**Crystals that contain selenium, calculated band gaps**

This page collects calculated band gaps for 11 crystals that contain selenium. The calculations used G0W0@PBE in VASP. The crystal structures were relaxed beforehand with PBE. The mean atomic mass is not a calculated result. It follows from the formula.

```json
[
  {"crystal": "Li6Se2ICl (P4/mmm)", "mean atomic mass (u)": 36.19, "band gap (eV)": 5.087},
  {"crystal": "La2Se2S (P-6m2)", "mean atomic mass (u)": 93.56, "band gap (eV)": 1.987},
  {"crystal": "BeCdSeS (P3m1)", "mean atomic mass (u)": 58.11, "band gap (eV)": 1.950},
  {"crystal": "KAuSeO6 (P312)", "mean atomic mass (u)": 45.67, "band gap (eV)": 2.875},
  {"crystal": "MgGeSeS (R3m)", "mean atomic mass (u)": 51.99, "band gap (eV)": 1.381},
  {"crystal": "Pb2SeS (R-3m)", "mean atomic mass (u)": 131.36, "band gap (eV)": 0.820},
  {"crystal": "Mg2SeS (P4/mmm)", "mean atomic mass (u)": 39.91, "band gap (eV)": 3.283},
  {"crystal": "Mg5Te3Se2 (C2/m)", "mean atomic mass (u)": 66.23, "band gap (eV)": 1.592},
  {"crystal": "ScBiSeO2 (I4mm)", "mean atomic mass (u)": 72.98, "band gap (eV)": 2.025},
  {"crystal": "Zn4Te3Se (P3m1)", "mean atomic mass (u)": 90.41, "band gap (eV)": 1.319},
  {"crystal": "ZnPbTeSe (P3m1)", "mean atomic mass (u)": 119.79, "band gap (eV)": 1.025}
]
```

The band gap ranges from 0.820 eV for Pb2SeS to 5.087 eV for Li6Se2ICl. In this table, the mean atomic mass tends to drop as the band gap rises.

The tendency does not hold for La2Se2S compared with MgGeSeS. La2Se2S has the larger band gap, 1.987 eV against 1.381 eV. Its mean atomic mass of 93.56 u is still higher than the 51.99 u of MgGeSeS. Likewise, ScBiSeO2 and BeCdSeS do not follow the tendency. The band gap is larger for ScBiSeO2 (2.025 eV) than for BeCdSeS (1.950 eV). The mean atomic mass of ScBiSeO2 is nonetheless higher (72.98 u vs. 58.11 u). 3 crystals in the table contain tellurium. Their mean band gap is 1.312 eV, compared with 2.426 eV for the remaining ones.